The table below covers 11 crystals of space group Cmc2_1 that contain oxygen and gives the formation energy and minimum direct gap of each. PBE calculations in Quantum ESPRESSO supply every value.

\begin{tabular}{lrr}
\hline
crystal & formation energy (eV/atom) & minimum direct gap (eV) \\
\hline
TaAlO4 & -2.6937 & 3.38 \\
ScNbO4 & -2.9756 & 2.97 \\
Sc2TiGeO7 & -2.7133 & 3.25 \\
LaAsO4 & -2.1379 & 2.52 \\
TaTlO4 & -1.8903 & 1.00 \\
Sc2ZrHfO7 & -3.2701 & 3.11 \\
TaInO4 & -2.2314 & 2.17 \\
Bi2SiO5 & -1.8270 & 2.72 \\
SiSb2O5 & -1.7869 & 2.66 \\
Si2N2O & -1.6348 & 4.87 \\
TaGaO4 & -2.2416 & 2.49 \\
\hline
\end{tabular}

In these data, the minimum direct gap does not follow the formation energy in any clear way. The minimum direct gap falls steadily as one element moves down its group: TaAlO4 3.38 eV, TaGaO4 2.49 eV, TaInO4 2.17 eV, TaTlO4 1.00 eV.